**Calculated substitution energy and change in volume per atom of point defects in crystals that contain nitrogen**

For 14 point defects in crystals that contain nitrogen, the substitution energy and change in volume per atom were computed with PET-OMat-S, using UPET. The results are given in the table.

| crystal | crystal structure | defect | substitution energy (eV) | change in volume (%) |
|---|---|---|---|---|
| Ti6CN5 | Cmmm | Pb-doped, cell of 24 atoms | 8.833 | 6.678 |
| ZrHfN2 | P4/mmm | As-doped, cell of 32 atoms | 4.827 | 4.510 |
| YSc5N6 | P2/m | S-doped, cell of 24 atoms | 0.696 | 4.020 |
| TaNb2N3 | P-6m2 | Sb-doped, cell of 24 atoms | 5.484 | 2.339 |
| Sc2GaIn3N6 | P4mm | Cd-doped, cell of 48 atoms | 5.293 | 0.782 |
| ZrHfCN | R3m | Na-doped, cell of 28 atoms | 4.019 | 0.496 |
| ZrTi4N5 | C2/m | Mo-doped, cell of 30 atoms | 2.800 | 0.231 |
| In6PN5 | P3m1 | Sn-doped, cell of 48 atoms | 0.272 | 0.173 |
| TiW2CN2 | P-6m2 | Mo-doped, cell of 24 atoms | −0.097 | −0.197 |
| MoN | P6_3mc | Ru-doped, cell of 32 atoms | 2.119 | −0.305 |
| VFeN2 | P-4m2 | Cr-doped, cell of 32 atoms | 0.779 | −0.502 |
| Ga2In2AsN3 | R3m | Mg-doped, cell of 32 atoms | −1.608 | −1.791 |
| ZnSiN2 | Pna2_1 | B-doped, cell of 32 atoms | 2.245 | −2.359 |
| Ge3N4 | I-43d | B-doped, cell of 28 atoms | −0.003 | −3.818 |

Crystals with a higher substitution energy mostly have a larger change in volume per atom as well, though this is a tendency and not a strict rule. Compare Mo-doped ZrTi4N5 with S-doped YSc5N6. Although Mo-doped ZrTi4N5 has the higher substitution energy (2.800 eV versus 0.696 eV), its change in volume per atom of 0.231 % is smaller than the 4.020 % of S-doped YSc5N6.

Each defect is neutral, and its energy is taken relative to the pure elements with which atoms are exchanged.